The table collects r2SCANh results from the unnamed code for the band gaps of 8 crystals that contain beryllium. Before these calculations, the crystal structures are relaxed with PBEsol. The calculations do not produce the mean atomic mass, which follows from the chemical formula.

| crystal | structure | mean atomic mass (u) | band gap (eV) |
|---|---|---|---|
| Be4CdSe4S | Imm2 | 49.6 | 3.311 |
| ZnBe3SeS3 | R3m | 33.4 | 2.451 |
| Be3CdSeS3 | R3m | 39.3 | 1.756 |
| MgBe3SeS3 | R3m | 28.3 | 2.458 |
| MgBe4Se4S | Imm2 | 40.8 | 3.461 |
| Be4HgSe4S | Imm2 | 58.5 | 2.646 |
| Be4SnSe4S | Imm2 | 50.3 | 0.735 |
| Be4PbSe4S | Imm2 | 59.1 | 1.101 |

The band gap ranges from 0.735 eV for Be4SnSe4S to 3.461 eV for MgBe4Se4S. Across the table, the mean atomic mass does not follow the band gap in any clear way.